**Computed maximum atomic spin moment and change in volume per atom for a set of point defects in crystals that contain rhodium**

Listed below are the maximum atomic spin moment and change in volume per atom of 9 point defects in crystals that contain rhodium, as calculated using PBEsol and the Quantum ESPRESSO 7.5 code.

```
crystal  crystal structure                                            defect  max. spin moment of an atom (μB)  change in volume (%)
RhBO3                 R-3c                        Pt-doped, cell of 40 atoms                              0.31                  1.26
Al4CuRh               I422                        Mn-doped, cell of 24 atoms                              1.77                  0.55
AlRhO3            P6_3/mmc                                           5.56% N                              0.17                  0.32
CoRh               WC type  12.5% Ni, +2% biaxial strain in the (0001) plane                              2.03                 -0.05
MnRhAs               P-62m                                          11.1% Cu                              3.25                 -0.34
Rh                     fcc                        Fe-doped, cell of 27 atoms                              2.72                 -0.49
RhIrO4                Cmmm                         V-doped, cell of 24 atoms                              0.48                 -0.64
Rh2O3                 R-3c                        Ni-doped, cell of 40 atoms                              0.98                 -0.81
PtRhRu2               P3m1                                            25% Co                              1.74                 -2.04
```

Of all entries, Pt-doped RhBO3 shows the largest change in volume per atom, 1.26 %, and PtRhRu2 with 25% Co the smallest, -2.04 %. The change in volume per atom and the maximum atomic spin moment appear to be unrelated in this table.